## Films that contain nickel: maximum atomic spin moment and work function

For 10 films that contain nickel, maximum atomic spin moment and work function were calculated with PBEsol using VASP. The results are given below. Structures used here come from an earlier relaxation with PBE.

\begin{tabular}{lrrrr}
\hline
crystal & crystal structure & film & max. spin moment of an atom (μB) & work function (eV) \\
\hline
NiPd(11-20) & R-3m & 6.7 Å & 0.879 & 4.62 \\
CrNiTeSe(11-20) & – & 8 Å, Se at the surface & 3.275 & 4.87 \\
InNi2(001) & – & 7 Å, Ni at the surface & 0.207 & 4.15 \\
NiCu3Pt2(10-10) & P-3m1 & 9.3 Å & 0.202 & 5.17 \\
Fe2Ni(10-10) & P-3m1 & 14.0 Å & 2.865 & 4.36 \\
Zn3NiO4(10-10) & – & 11 Å, Ni at the surface & 1.457 & 5.49 \\
Fe2CoNi(001) & Cmcm & 4.1 Å & 2.908 & 4.83 \\
HfCoNiSi2(100) & I-4m2 & 5.6 Å & 0.180 & 4.66 \\
Ni3Pt(111) & Cu3Au type & 10.6 Å & 0.760 & 5.30 \\
Ni2AuIr(110) & Pmmm & 8.7 Å & 0.501 & 5.36 \\
\hline
\end{tabular}

Of all entries, CrNiTeSe(11-20) shows the largest maximum atomic spin moment (3.275 μB) and HfCoNiSi2(100) the smallest (0.180 μB). Sorting the entries by work function does not produce any clear trend in maximum atomic spin moment.